For 6 films with (010) faces, the ionisation energy, minimum direct gap and electron affinity given below were obtained from PW91 calculations performed in SIESTA 5.4.2. Before these calculations, all structures were relaxed with r2SCAN.

<table>
<tr><th>crystal</th><th>crystal structure</th><th>film</th><th>ionisation energy (eV)</th><th>minimum direct gap (eV)</th><th>electron affinity (eV)</th></tr>
<tr><td>AlGaS3(010)</td><td>Cc</td><td>12.8 Å</td><td>6.3</td><td>2.144</td><td>4.15</td></tr>
<tr><td>Cu2SnS3(010)</td><td>Cc</td><td>11.6 Å</td><td>4.8</td><td>0.266</td><td>4.57</td></tr>
<tr><td>AlGaIn2Sb4(010)</td><td>Cm</td><td>6.8 Å</td><td>4.6</td><td>0.515</td><td>4.37</td></tr>
<tr><td>Pb5Se2S3(010)</td><td>Immm</td><td>9.2 Å</td><td>4.5</td><td>0.954</td><td>3.56</td></tr>
<tr><td>ScIn2Cu3O6(010)</td><td>C2/m</td><td>9.8 Å</td><td>4.5</td><td>0.784</td><td>3.68</td></tr>
<tr><td>SrCaZn4P4(010)</td><td>C2/m</td><td>8.0 Å</td><td>3.8</td><td>1.509</td><td>2.31</td></tr>
</table>

The data show a tendency for the minimum direct gap to be smaller in crystals whose electron affinity is larger. AlGaS3(010) and Pb5Se2S3(010) depart from this tendency. AlGaS3(010) has the larger electron affinity (4.15 eV against 3.56 eV), yet its minimum direct gap (2.144 eV) is larger than that of Pb5Se2S3(010) (0.954 eV). With 2.144 eV, AlGaS3(010) shows the largest minimum direct gap of the crystals listed, whereas Cu2SnS3(010) shows the smallest minimum direct gap, 0.266 eV.